# Calculated band gaps for crystals of four elements

The band gaps of 11 crystals of four elements were calculated with HSE06, using VASP 6.6.1, and are collected in the table. Before these calculations, all structures were relaxed with r2SCAN+rVV10. Mean atomic masses were determined from the formulas and are not computed results.

```
crystal,band gap (eV),mean atomic mass (u)
InSbAsP (R3m),0.00,85.6
InGe2SbSe5 (P3m1),0.17,86.3
ScGe2BiS5 (R3m),0.33,62.2
Mo2Te2SeS (P3m1),0.40,93.0
Zr2TiSe4S2 (P-3m1),0.49,67.8
AlBPN (Pmm2),0.75,20.7
GaBPN (Pmm2),0.76,31.4
Sn3Bi6Te11Se (Cm),0.85,147.3
TiSn3SeS7 (P3m1),0.93,58.9
ScPbAsBr2 (P-6m2),1.59,97.4
Al4Si4TeS3 (Pm),1.82,37.0
```

No clear relation between mean atomic mass and band gap is apparent in this table. The smallest band gap in the table is that of InSbAsP (0.00 eV), and the largest band gap is that of Al4Si4TeS3 (1.82 eV).